Here we look at 11 films with (110) faces. For each one the table gives surface energy, band gap and work function, calculated with r2SCAN using GPAW.

```
crystal       crystal structure    film  surface energy (J/m²)  band gap (eV)  work function (eV)
Zr2Cu(110)               I4/mmm   9.0 Å                   1.86          0.000                3.83
PbS(110)              rock salt   6.3 Å                   0.65          0.000                4.41
SrSi2(110)             I4_1/amd  14.0 Å                   0.71          0.000                3.31
SrB6(110)                 Pm-3m   8.9 Å                   3.03          0.000                4.91
YIr(110)              CsCl type   4.8 Å                   1.39          0.000                3.47
AuSn(110)             CsCl type  12.3 Å                   0.39          0.000                4.34
ScH2(110)              fluorite   6.7 Å                   1.34          0.000                2.04
YPtSb(110)         half-Heusler  11.5 Å                   1.24          0.000                3.60
NbAlNi2(110)            Heusler   8.4 Å                   2.08          0.000                4.35
Cs2WCl6(110)              Fm-3m  10.7 Å                   0.13          0.000                4.27
TaFeSb(110)        half-Heusler   4.2 Å                   2.13          0.000                4.17
```

The work function does not follow the surface energy in any obvious way. Neither one rises or falls with the other across the table. Of all the crystals here, SrB6(110) has the highest surface energy, with 3.03 J/m². The lowest surface energy is found for Cs2WCl6(110), with 0.13 J/m².